The table below lists the maximum zone-centre phonon frequency without LO shift, volume per atom and minimum optical phonon frequency of 12 crystals of three elements, all calculated with MACE-MPA-0 in MACE.

| crystal | max. phonon at Γ, no LO shift (cm⁻¹) | volume per atom (Å³) | min. optical phonon at Γ (cm⁻¹) |
|---|---|---|---|
| Pb4Sb2O (I4/mmm) | 132 | 28.930 | -117.8 |
| GaSbSe3 (Immm) | 152 | 24.622 | -83.9 |
| CaAlGe (P-6m2) | 344 | 22.925 | -69.5 |
| Na3Ag3P2 (Pmmm) | 455 | 25.996 | -67.5 |
| Ga2In5Sb7 (R3m) | 191 | 34.311 | 19.9 |
| CoAu2Sn (Heusler) | 122 | 17.667 | 75.0 |
| Fe3Mo3Sn2 (R-3m) | 240 | 14.901 | 76.2 |
| TaNbW3 (I4mm) | 237 | 16.836 | 92.6 |
| CaPt3O6 (Cmmm) | 578 | 12.291 | 106.1 |
| Al2CoCu (Heusler) | 316 | 12.139 | 135.6 |
| Li2ZrF6 (P-31m) | 559 | 11.829 | 154.7 |
| ZrNbN2 (P-6m2) | 620 | 11.410 | 169.9 |

At one end of the range lies Ga2In5Sb7, with a volume per atom of 34.311 Å³. At the other lies ZrNbN2, with 11.410 Å³. On the whole, a higher minimum optical phonon frequency goes with a smaller volume per atom in this table. For Ga2In5Sb7 and GaSbSe3 the tendency does not hold. With 19.9 cm⁻¹, the minimum optical phonon frequency of Ga2In5Sb7 is higher than the -83.9 cm⁻¹ of GaSbSe3, yet its volume per atom, 34.311 Å³, is larger than 24.622 Å³. Taken on their own, the 3 crystals that contain antimony give a mean volume per atom of 29.288 Å³, against 16.222 Å³ for the rest. In the table, negative phonon frequencies stand for imaginary frequencies, which indicate that the structure is not stable in this form.